Below are band gap and lattice parameter a for 6 crystals of space group P31m that contain carbon. The values come from GFN1-xTB calculations run in tblite. Unlike the other columns, the mean atomic mass needs no calculation. The formula fixes it. Calculations of this kind do not show whether all these crystals can be made. Some exist only on paper.

| crystal | band gap (eV) | mean atomic mass (u) | a (Å) |
|---|---|---|---|
| Ta2NbSi9C12 | 0.00 | 35.49 | 5.472 |
| ZrTa2Si9C12 | 0.00 | 35.42 | 5.476 |
| HfTa2Si9C12 | 0.00 | 39.05 | 5.478 |
| TaSi5C6 | 0.00 | 32.79 | 5.547 |
| ZrSi5C6 | 1.33 | 25.31 | 5.602 |
| Si3Ge2PbC6 | 2.23 | 42.40 | 5.636 |

The table shows a tendency: a larger band gap goes mostly with a larger lattice parameter a. 5.636 Å for Si3Ge2PbC6 is the largest lattice parameter a listed. The smallest is 5.472 Å, for Ta2NbSi9C12.